Calculated minimum direct gap and formation energy, crystals that contain sulfur

The table covers 18 crystals that contain sulfur. Their minimum direct gap and formation energy were not measured but calculated, using r2SCAN+D3(BJ) as implemented in VASP 6.6.1.

| crystal | minimum direct gap (eV) | formation energy (eV/atom) |
|---|---|---|
| Ti2Sn2SeS7 (P3m1) | 0.3 | -1.018 |
| Zn2In2S5 (R3m) | 0.4 | -0.834 |
| WMoSe2S2 (P-6m2) | 0.7 | -0.822 |
| HfSn2Se2S4 (C2/m) | 1.0 | -0.884 |
| Mo2SeS3 (P-3m1) | 1.0 | -0.971 |
| Ga3InSe3S (P3m1) | 1.1 | -0.675 |
| Mo4TeSe4S3 (Cm) | 1.1 | -0.787 |
| Bi6Te3Se4S2 (C2/m) | 1.2 | -0.345 |
| AgGaS2 (R3m) | 1.2 | -0.514 |
| GeSnS4 (P3m1) | 1.2 | -0.434 |
| Zr2HfSnS8 (Cm) | 1.3 | -1.525 |
| Mo3SnS8 (P-6m2) | 1.4 | -0.772 |
| W3MoS8 (P-6m2) | 1.5 | -1.000 |
| Pt2Sn2SeS7 (Cm) | 1.6 | -0.547 |
| ZrS2 (CdI2 type) | 1.8 | -1.868 |
| Ga3InS4 (P3m1) | 1.8 | -0.779 |
| MgCdS2 (R-3m) | 2.2 | -1.250 |
| BeS (P-3m1) | 5.2 | -1.132 |

Knowing the minimum direct gap of a crystal here gave no clear indication of its formation energy. At the two ends of the range of formation energy stood Bi6Te3Se4S2 with -0.345 eV/atom and ZrS2 with -1.868 eV/atom.